Crystals that contain scandium: density and effective electron mass

Here are 17 crystals that contain scandium. The columns show density and effective electron mass. These are calculated values. The method is HSE06, and the program is VASP. The mean atomic mass comes straight from the chemical formula. It is not part of the calculations.

| crystal | structure | mean atomic mass (u) | density (g/cm³) | electron mass (mₑ) |
|---|---|---|---|---|
| ScBN2 | R3m | 20.9 | 3.49 | 1.42 |
| Sc2AgAsSe2 | I-4m2 | 71.8 | 4.25 | 1.03 |
| Sc6AsN5 | P31m | 34.6 | 3.62 | 1.01 |
| ScCuSe2 | I-42d | 66.6 | 4.49 | 0.93 |
| Mg2ScCuS4 | I-42m | 35.7 | 2.69 | 0.89 |
| ScAgS2 | I-42d | 54.2 | 3.68 | 0.85 |
| CuScO2 | R-3m | 35.1 | 4.53 | 0.68 |
| ScInS2 | R-3m | 56.0 | 4.08 | 0.67 |
| BaSrScNbO6 | R3 | 45.9 | 5.64 | 0.66 |
| BaSrScBiO6 | R3 | 57.5 | 6.71 | 0.58 |
| ScAuS2 | R-3m | 76.5 | 5.52 | 0.56 |
| Ca2ScTaO6 | Fm-3m | 40.2 | 5.19 | 0.54 |
| ScAlGa2O6 | R3 | 30.7 | 5.17 | 0.38 |
| ScAuO2 | R-3m | 68.5 | 8.18 | 0.38 |
| ScInAg2S4 | I-4 | 63.0 | 4.25 | 0.37 |
| ScTaSn2O6 | Fm-3m | 55.9 | 7.00 | 0.26 |
| ScRhS | half-Heusler | 60.0 | 5.89 | 0.11 |

A higher density mostly goes with a smaller effective electron mass. The link is not strict. BaSrScNbO6 and ScInAg2S4 break this trend. BaSrScNbO6 has the higher density of the two, 5.64 g/cm³ against 4.25 g/cm³. Yet its effective electron mass is larger: 0.66 mₑ against 0.37 mₑ.

A further exception follows. For BaSrScBiO6, the density is 6.71 g/cm³. For ScAlGa2O6, it is 5.17 g/cm³. So BaSrScBiO6 has the higher density. But the effective electron mass of BaSrScBiO6 is larger, at 0.58 mₑ against 0.38 mₑ for ScAlGa2O6. The top value of the effective electron mass belongs to ScBN2: 1.42 mₑ. The bottom value belongs to ScRhS: 0.11 mₑ.